A table of films with (11-20) faces that contain selenium with their surface energy, electron affinity and band gap

Calculations with PBEsol in Quantum ESPRESSO 7.5 supply the surface energy, electron affinity and band gap of 13 films with (11-20) faces that contain selenium, and these values make up the table below.

| crystal | crystal structure | film | surface energy (J/m²) | electron affinity (eV) | band gap (eV) |
|---|---|---|---|---|---|
| Ge2TeSe(11-20) | R3m | 6.1 Å | 0.4 | 4.35 | 0.456 |
| InCuSe2(11-20) | P3m1 | 6.1 Å | 0.3 | 4.45 | 0.615 |
| Hg5Se4S(11-20) | R3m | 6.5 Å | 0.2 | 4.64 | 0.696 |
| GeSnSeS(11-20) | R3m | 4.0 Å | 0.2 | 3.77 | 1.088 |
| ZnHg4Se5(11-20) | R3m | 4.3 Å | 0.2 | 4.13 | 1.279 |
| Cd5TeSeS3(11-20) | R3m | 8.5 Å | 0.3 | 4.27 | 1.373 |
| Cd3TeSe2(11-20) | P3m1 | 6.6 Å | 0.3 | 4.06 | 1.420 |
| Cd5Te4Se(11-20) | R3m | 6.8 Å | 0.3 | 3.86 | 1.444 |
| Cd2HgTe2Se(11-20) | P3m1 | 4.5 Å | 0.2 | 3.66 | 1.671 |
| Zn3Cd2SeS4(11-20) | R3m | 5.9 Å | 0.5 | 3.93 | 1.940 |
| Zn4TeSe2S(11-20) | P3m1 | 8.0 Å | 0.3 | 3.59 | 1.988 |
| MgHg2SeS2(11-20) | P3m1 | 4.2 Å | 0.2 | 3.69 | 2.278 |
| Zn5Te4Se(11-20) | R3m | 4.2 Å | 0.3 | 3.04 | 2.401 |

The largest electron affinity in the table belongs to Hg5Se4S(11-20) (4.64 eV), the smallest to Zn5Te4Se(11-20) (3.04 eV). The band gap and the electron affinity tend to move in opposite directions: where the band gap is larger, the electron affinity is mostly smaller. The tendency does not hold in every case. Compare Cd3TeSe2(11-20) and GeSnSeS(11-20): the former has the larger band gap (1.420 eV against 1.088 eV), but its electron affinity is larger (4.06 eV against 3.77 eV).